Comparing density of states near the Fermi level and maximum atomic spin moment among point defects in crystals that contain cobalt

The table below lists the calculated density of states near the Fermi level and maximum atomic spin moment of 7 point defects in crystals that contain cobalt, obtained with LDA in VASP. The structures used here come from a prior relaxation with PBE.

| crystal | crystal structure | defect | DOS within 0.4 eV of the Fermi level (states/eV per atom) | max. spin moment of an atom (μB) |
|---|---|---|---|---|
| Co3RuSi4 | R3 | 25% Bi | 0.57 | 0.00 |
| CoPdO2 | R-3m | Cu-doped, cell of 28 atoms | 0.55 | 0.00 |
| CoSi2 | fluorite | Co-on-Si antisite, cell of 24 atoms | 0.43 | 0.01 |
| TaNb2Co8Ni | Pmm2 | 12.5% Mn | 1.12 | 1.32 |
| Mn2CoSi | F-43m | Co vacancy, cell of 31 atoms | 0.76 | 2.42 |
| Fe5Co2 | Fmmm | 25% Pt, +1.2% biaxial strain in the (001) plane | 1.14 | 2.61 |
| MnCoNiSn | F-43m | Sn-on-Co antisite, cell of 32 atoms | 0.80 | 3.25 |

There is a general trend for the density of states near the Fermi level to be higher where the maximum atomic spin moment is larger. The Co-on-Si antisite in CoSi2 does not fit this tendency: its maximum atomic spin moment is larger than that of Co3RuSi4 with 25% Bi (0.01 μB against 0.00 μB), yet its density of states near the Fermi level is lower (0.43 states/eV per atom against 0.57 states/eV per atom).